This table contains the surface energy and mean nearest-neighbour distance of 13 films with (100) faces. All values were obtained from calculations with MACE-MPA-0 in MACE.

```
crystal          crystal structure    film  surface energy (J/m²)  mean nearest-neighbour distance (Å)
Ta2VC3(100)                   Immm   9.2 Å                   2.49                                2.098
TiNbO4(100)                   Imm2   3.9 Å                   0.36                                1.872
VWSi4(100)                    C2/m   7.9 Å                   1.89                                2.501
TiGeO4(100)                   Cmmm   9.6 Å                   0.64                                1.881
AlCoAg(100)                   I4mm   5.8 Å                   1.43                                2.467
AlGaO3(100)                   C2/m  11.9 Å                   0.42                                1.822
TiVO4(100)                   I-4m2   7.5 Å                   0.55                                1.849
ZnO(100)                  P4_2/mnm   8.3 Å                   0.57                                1.927
HfTiSi2Ge2(100)                 C2   8.8 Å                   1.45                                2.615
TaNbP2(100)                   Imm2   6.6 Å                   2.10                                2.485
TaWSi4(100)                   C2/m  16.0 Å                   1.96                                2.599
NiCu5(100)                    C2/m   3.8 Å                   1.56                                2.451
TiPtSi2(100)                Pmn2_1   6.1 Å                   1.19                                2.500
```

As a general tendency, rather than a rule, the crystals with a higher surface energy are also those with a larger mean nearest-neighbour distance. The tendency does not hold for Ta2VC3(100) and HfTiSi2Ge2(100). The surface energy is 2.49 J/m² for Ta2VC3(100) and 1.45 J/m² for HfTiSi2Ge2(100), but the mean nearest-neighbour distance of Ta2VC3(100), 2.098 Å, is smaller than the 2.615 Å of HfTiSi2Ge2(100).